The band gap, mean nearest-neighbour distance, density and formation energy of crystals that contain selenium

The following table presents calculated values of the band gap, mean nearest-neighbour distance, density and formation energy for 7 crystals that contain selenium. The calculations were performed in Quantum ESPRESSO with PBEsol.

<table>
<tr><th>crystal</th><th>band gap (eV)</th><th>mean nearest-neighbour distance (Å)</th><th>density (g/cm³)</th><th>formation energy (eV/atom)</th></tr>
<tr><td>Cd4Se3S (Pm-3m)</td><td>0.00</td><td>2.78</td><td>6.934</td><td>-0.47</td></tr>
<tr><td>Na2LiCuSe2 (P-6m2)</td><td>0.28</td><td>2.63</td><td>3.874</td><td>-0.84</td></tr>
<tr><td>Ca4Te3Se (Pm-3m)</td><td>1.42</td><td>3.10</td><td>4.336</td><td>-1.72</td></tr>
<tr><td>Pb5Se4S (R3m)</td><td>0.54</td><td>2.81</td><td>6.459</td><td>-0.32</td></tr>
<tr><td>Na6ZnSe3S (P6_3mc)</td><td>1.81</td><td>2.64</td><td>3.044</td><td>-1.01</td></tr>
<tr><td>Cd6Te2SeS3 (P3m1)</td><td>0.00</td><td>2.61</td><td>5.388</td><td>-0.49</td></tr>
<tr><td>Ba2Hf7Se16 (R-3)</td><td>1.11</td><td>2.69</td><td>7.288</td><td>-1.38</td></tr>
</table>

Crystals with a larger band gap tend to have a lower formation energy, although the relation is not strict. The tendency does not hold for Pb5Se4S and Cd6Te2SeS3. The band gap is 0.54 eV for Pb5Se4S and 0.00 eV for Cd6Te2SeS3, but the formation energy of Pb5Se4S, -0.32 eV/atom, is higher than the -0.49 eV/atom of Cd6Te2SeS3.